# Values of maximum shift of a host atom, density of states near the Fermi level, outward shift of the neighbours and defect formation energy for tantalum vacancies

Calculated maximum shift of a host atom, density of states near the Fermi level, outward shift of the neighbours and defect formation energy are given here for 9 tantalum vacancies. The method is PBE, and the program is VASP 6.6.1.

```
crystal      crystal structure                                      defect  max. shift of a host atom (Å)  DOS within 0.4 eV of the Fermi level (states/eV per atom)  mean outward shift of neighbours (Å)  defect formation energy (eV)
TiTaNb2C4                 P2/m                Ta vacancy, cell of 31 atoms                          0.084                                                       0.29                                   0.0                          5.35
TiTaCN                     R3m                Ta vacancy, cell of 27 atoms                          0.153                                                       0.28                                   0.1                          2.72
Ta5NbN6                     Cm  Ta vacancy (site 1 of 4), cell of 23 atoms                          0.131                                                       0.27                                   0.1                          4.80
Ti3TaSi2Ge2               Pmmm                Ta vacancy, cell of 31 atoms                          0.142                                                       0.65                                   0.0                          0.98
TaMoN2                P6_3/mmc                Ta vacancy, cell of 31 atoms                          0.184                                                       0.36                                   0.1                          3.22
Ti3TaN4                  P-3m1                Ta vacancy, cell of 31 atoms                          0.222                                                       0.60                                   0.0                          2.16
Hf2TaC3                 I4/mmm                Ta vacancy, cell of 29 atoms                          0.155                                                       0.22                                   0.1                          6.45
TaMo3N4                  P-3m1                Ta vacancy, cell of 31 atoms                          0.088                                                       0.39                                   0.0                          0.62
Ta2NbC3                   Immm                Ta vacancy, cell of 29 atoms                          0.116                                                       0.27                                   0.0                          3.86
```

The defect formation energy and the density of states near the Fermi level tend to move in opposite directions in this table. Compare the Ta vacancy in TiTaNb2C4 with the Ta vacancy in Ta2NbC3. The defect formation energy of the Ta vacancy in TiTaNb2C4 is higher: 5.35 eV against 3.86 eV. The density of states near the Fermi level of the Ta vacancy in TiTaNb2C4 is higher: 0.29 states/eV per atom against 0.27 states/eV per atom. Of the crystals in the table, the Ta vacancy in Ti3TaSi2Ge2 has the highest density of states near the Fermi level, at 0.65 states/eV per atom. The lowest density of states near the Fermi level belongs to the Ta vacancy in Hf2TaC3, at 0.22 states/eV per atom. Defect energies are given for neutral defects. The reference for exchanged atoms is the pure elements.